**Young's modulus, density, formation energy and Debye temperature of crystals of space group R-3m: calculated values**

Using MACE with MACE-MPA-0, I calculated the Young's modulus, density, formation energy and Debye temperature of 19 crystals of space group R-3m, and these are the values.

| crystal | Young's modulus (GPa) | density (g/cm³) | formation energy (eV/atom) | elastic Debye temperature (K) |
|---|---|---|---|---|
| GeB4 | 178 | 4.02 | 0.287 | 643.61 |
| Ta2WB6 | 448 | 12.35 | -0.497 | 610.44 |
| Hf4WC5 | 501 | 13.20 | -0.816 | 564.35 |
| ZrHfO4 | 247 | 8.28 | -3.555 | 500.80 |
| Y2CO | 189 | 5.48 | -1.824 | 492.56 |
| Ga4C3 | 163 | 6.01 | 0.535 | 461.55 |
| KAsO2 | 115 | 4.12 | -1.171 | 448.64 |
| NbMo3 | 271 | 9.71 | -0.066 | 425.48 |
| FeCoSi4 | 113 | 4.84 | -0.394 | 415.91 |
| Hf3Sn3N8 | 200 | 8.81 | -0.733 | 413.41 |
| TiCo4W | 221 | 10.53 | -0.132 | 408.28 |
| Hf5B4N | 247 | 11.45 | -0.724 | 403.08 |
| MnW3 | 325 | 16.54 | 0.082 | 368.45 |
| Cu3Rh | 165 | 9.51 | 0.039 | 365.49 |
| Co2NiRuSi4 | 100 | 7.19 | -0.399 | 333.87 |
| AuAsO2 | 73 | 8.34 | -0.568 | 242.11 |
| Pb5SeS4 | 62 | 7.41 | -0.548 | 197.65 |
| KGdTe2 | 39 | 5.06 | -1.448 | 173.73 |
| Pb5Te4Se | 53 | 7.86 | -0.456 | 166.02 |

The Debye temperature ranges from 166.02 K for Pb5Te4Se to 643.61 K for GeB4. As a tendency, I see a higher Debye temperature in the crystals whose Young's modulus is higher. This does not hold for MnW3 and GeB4. With 325 GPa against 178 GPa, MnW3 has the higher Young's modulus, yet its Debye temperature is lower: 368.45 K against 643.61 K. Hf5B4N and Ga4C3 are a further exception: Hf5B4N has the higher Young's modulus (247 GPa against 163 GPa), yet its Debye temperature is lower than that of Ga4C3 (403.08 K against 461.55 K). Averaged over the 3 crystals that contain boron, the Debye temperature is 552.38 K, against 373.64 K for the rest.